We calculated the minimum direct gap, mean nearest-neighbour distance, surface energy and electron affinity of 13 films that contain oxygen with PBE in VASP, and the table collects the results.

| crystal | crystal structure | film | minimum direct gap (eV) | mean nearest-neighbour distance (Å) | surface energy (J/m²) | electron affinity (eV) |
|---|---|---|---|---|---|---|
| CdMoSnO6(11-20) | P312 | 5.3 Å | 2.4 | 1.89 | 0.64 | 5.03 |
| MgZnO2(100) | Ama2 | 14.8 Å | 1.8 | 1.95 | 1.28 | 3.80 |
| Li2O(311) | antifluorite | 12.6 Å | 2.9 | 1.89 | 1.42 | 1.54 |
| InGaZnO4(11-20) | R3m | 6.7 Å | 1.6 | 1.96 | 0.93 | 4.84 |
| TiO2(001) | Pnma | 18.1 Å | 2.7 | 1.85 | 0.72 | 4.11 |
| GaInO3(100) | C2/m | 6.5 Å | 1.8 | 1.94 | 0.37 | 4.96 |
| ScGaO3(11-20) | R-3 | 5.2 Å | 2.9 | 1.94 | 1.22 | 3.72 |
| KSbO3(11-20) | R-3 | 11.0 Å | 2.3 | 2.12 | 0.56 | 4.01 |
| SrTiO3(100) | I4/mcm | 11.1 Å | 2.5 | 2.00 | 0.87 | 3.69 |
| MgO(001) | rock salt | 10.6 Å | 3.6 | 2.12 | 0.90 | 1.66 |
| ZrHfO4(100) | I-4m2 | 6.0 Å | 3.9 | 1.99 | 0.93 | 2.80 |
| HfO2(100) | C2/m | 18.9 Å | 3.6 | 1.99 | 1.58 | 2.14 |
| Mg3ZnO4(100) | I4/mmm | 8.5 Å | 2.7 | 2.11 | 0.81 | 2.52 |

The minimum direct gap ranges from 1.6 eV for InGaZnO4(11-20) to 3.9 eV for ZrHfO4(100). Crystals with a larger minimum direct gap mostly have a smaller electron affinity. The tendency does not hold for ZrHfO4(100) and Li2O(311). Although ZrHfO4(100) has the larger minimum direct gap, 3.9 eV compared with 2.9 eV, its electron affinity of 2.80 eV is larger than the 1.54 eV of Li2O(311). Another exception is CdMoSnO6(11-20) compared with MgZnO2(100). Although CdMoSnO6(11-20) has the larger minimum direct gap, 2.4 eV against 1.8 eV for MgZnO2(100), it has a larger electron affinity: 5.03 eV against 3.80 eV. A mean minimum direct gap of 2.0 eV holds for the 3 crystals that contain zinc, against 2.9 eV for the rest.